**Calculated formation energy, density and mean nearest-neighbour distance for crystals that contain lithium**

What follows is a table of 12 crystals that contain lithium. The formation energy, density and mean nearest-neighbour distance in it were calculated at the SevenNet-l3i5 level with SevenNet 0.13.0. Only the mean atomic mass is not a result of the calculations, since it is just the formula weight divided by the number of atoms.

| crystal | structure | formation energy (eV/atom) | mean atomic mass (u) | density (g/cm³) | mean nearest-neighbour distance (Å) |
|---|---|---|---|---|---|
| Sr2Li2AlSn | P6_3mc | -0.31 | 56 | 3.3 | 3.12 |
| Li2AgSbBr6 | Fm-3m | -0.74 | 72 | 3.4 | 3.02 |
| Li3Mg2In2Ni | P-4m2 | -0.24 | 45 | 4.3 | 2.78 |
| LiGa | Fd-3m | -0.32 | 38 | 4.1 | 2.71 |
| LiInSeS | I2_12_12_1 | -0.91 | 58 | 3.8 | 2.51 |
| Li3InSe2 | Cmme | -0.70 | 49 | 2.7 | 2.51 |
| Li2Pd3TeO8 | R-3m | -0.89 | 42 | 5.6 | 1.99 |
| LiAlSn2O6 | Pmm2 | -1.74 | 37 | 4.8 | 1.97 |
| Li2Al3AuO6 | C2/m | -2.35 | 32 | 5.1 | 1.90 |
| LiInSi2O6 | C2/c | -2.41 | 27 | 3.9 | 1.72 |
| Li2O3 | C2/m | -0.96 | 12 | 2.1 | 1.62 |
| LiHF2 | R-3m | -2.34 | 11 | 2.1 | 1.37 |

For these crystals, knowing the mean nearest-neighbour distance doesn't tell you much about the density.